The following values of density and c-axis Drude plasma energy were computed for 8 crystals that contain molybdenum. All calculations were performed with PBE in VASP.

| crystal | structure | density (g/cm³) | c-axis Drude plasma energy (eV) |
|---|---|---|---|
| TiMoN | I-4m2 | 7.24 | 2.8 |
| GaMo2 | P6_3/mmc | 9.38 | 3.8 |
| ZrWMoC2 | R3m | 10.12 | 4.6 |
| AuMo | CsCl type | 14.41 | 6.4 |
| TaMo | P4/nmm | 13.60 | 7.0 |
| IrMo | R-3m | 15.89 | 7.2 |
| W4Mo | I4/m | 17.15 | 7.3 |
| RuMo | R-3m | 11.03 | 7.3 |

The highest density in the table is found for W4Mo, at 17.15 g/cm³, and the lowest density for TiMoN, at 7.24 g/cm³. Crystals with a higher c-axis Drude plasma energy are generally found to have a higher density as well, although the trend is not followed in every case. The trend does not hold for RuMo and AuMo: although RuMo has the higher c-axis Drude plasma energy of the two (7.3 eV against 6.4 eV), its density of 11.03 g/cm³ is lower than the 14.41 g/cm³ of AuMo. With c-axis Drude plasma energy values of 7.2 eV and 7.3 eV, IrMo and RuMo are nearly matched, but the density of IrMo (15.89 g/cm³) differs clearly from that of RuMo (11.03 g/cm³).